Computed Poisson's ratio and volume per atom of crystals of space group Amm2

The values of Poisson's ratio and volume per atom in the table come from r2SCAN calculations in VASP on 17 crystals of space group Amm2.

| crystal | Poisson's ratio | volume per atom (Å³) |
|---|---|---|
| Al4As3P | 0.25 | 22.2 |
| Cd4Te3Se | 0.35 | 33.6 |
| B4SbP3 | 0.14 | 13.2 |
| AlGa3SbP3 | 0.24 | 22.4 |
| Mg4AsBrCl4 | 0.35 | 25.4 |
| AlB3N4 | 0.21 | 7.0 |
| Cd4SeS3 | 0.37 | 26.3 |
| B4BiP3 | 0.16 | 13.6 |
| AlB3P4 | 0.18 | 13.9 |
| Ga4SbP3 | 0.23 | 22.2 |
| Cd4TeSeS2 | 0.37 | 28.6 |
| B4AsP3 | 0.12 | 12.1 |
| Si7Ge | 0.21 | 20.4 |
| AlB3Sb4 | 0.21 | 21.0 |
| GaB3Sb4 | 0.20 | 20.7 |
| HfPN3 | 0.33 | 14.1 |
| Si7Sn | 0.22 | 21.7 |

A higher Poisson's ratio tends to go with a larger volume per atom in this set. An exception is HfPN3, whose Poisson's ratio of 0.33 is higher than that of Si7Sn (0.22), while its volume per atom, 14.1 Å³, is smaller than that of Si7Sn, 21.7 Å³. The 3 crystals that contain selenium have a mean Poisson's ratio of 0.36, the others one of 0.22.